For 13 crystals that contain nitrogen I computed the density and volume per atom with PBE. The calculations were carried out in VASP 6.6.1, and the table summarizes the results.

```
crystal  structure  density (g/cm³)  volume per atom (Å³)
Li3Si2N      P-3m1              1.9                  12.9
Rb3N         P-6m2              2.2                  51.8
Ca2Ge2N     P6/mmm              2.9                  27.6
C3N2         P-3m1              3.7                   5.7
C3BrN         R-3c              4.1                  10.5
Zr2BN3      P6/mmm              4.8                  13.6
Ba4Sb2N     I4/mmm              5.1                  37.6
Zn2SiN       P-3m1              5.3                  13.4
Y5AlN6        Pmmm              5.6                  13.8
Zr2ZnN2     P4/mmm              6.0                  15.2
LuAl3N4      Pm-3m              6.4                  10.2
Ta5N        P4/mmm              9.8                  26.0
Ta2N         P-3m1             15.3                  13.6
```

The volume per atom ranges from 5.7 Å³ for C3N2 to 51.8 Å³ for Rb3N. I see no systematic connection between the density and the volume per atom in these data.

For each crystal, the density is the mean atomic mass (in u) over the volume per atom (in Å³), multiplied by 1.6605 to express it in g/cm³. A similar volume per atom does not imply a similar density here. The volume per atom of Zn2SiN is 13.4 Å³ and that of Ta2N is 13.6 Å³, but their densities are 5.3 g/cm³ and 15.3 g/cm³.